### Results for crystals that contain sulfur: maximum zone-centre phonon frequency without LO shift, minimum optical phonon frequency and volume per atom

I used UPET with PET-OMat-S to calculate the maximum zone-centre phonon frequency without LO shift, minimum optical phonon frequency and volume per atom for 9 crystals that contain sulfur. The table gives the values I obtained.

| crystal | structure | max. phonon at Γ, no LO shift (cm⁻¹) | min. optical phonon at Γ (cm⁻¹) | volume per atom (Å³) |
|---|---|---|---|---|
| Sr3Ir2S7 | C2/m | 377 | -146.9 | 22.12 |
| TaVS5 | I4mm | 475 | -107.2 | 32.14 |
| Li12Ga4SO11 | Amm2 | 675 | -69.7 | 11.14 |
| Pb4TeSe2S | P4/mmm | 174 | -61.2 | 30.75 |
| NaAgH2S2 | Pccm | 2612 | -26.3 | 20.66 |
| ZnCd2Hg2S5 | Imm2 | 276 | 24.4 | 25.18 |
| Zn2BeSe2S | P3m1 | 520 | 50.6 | 20.48 |
| GaInS3 | Cm | 373 | 54.2 | 25.25 |
| Mg3Ag2S4 | P-43m | 313 | 55.8 | 22.71 |

There is a rough trend in the table. The crystals with a larger volume per atom usually have a lower maximum zone-centre phonon frequency without LO shift. For TaVS5 and ZnCd2Hg2S5, the relation is reversed. The volume per atom of TaVS5 is larger (32.14 Å³ against 25.18 Å³), but its maximum zone-centre phonon frequency without LO shift is higher (475 cm⁻¹ against 276 cm⁻¹).

Of all the crystals in the table, TaVS5 has the largest volume per atom (32.14 Å³) and Li12Ga4SO11 the smallest (11.14 Å³). NaAgH2S2 and Zn2BeSe2S have nearly the same volume per atom (20.66 Å³ and 20.48 Å³), but their maximum zone-centre phonon frequencies without LO shift are clearly different, at 2612 cm⁻¹ and 520 cm⁻¹. Where the table gives a negative phonon frequency, the frequency is really imaginary. I take this to mean that the structure is not stable in this form.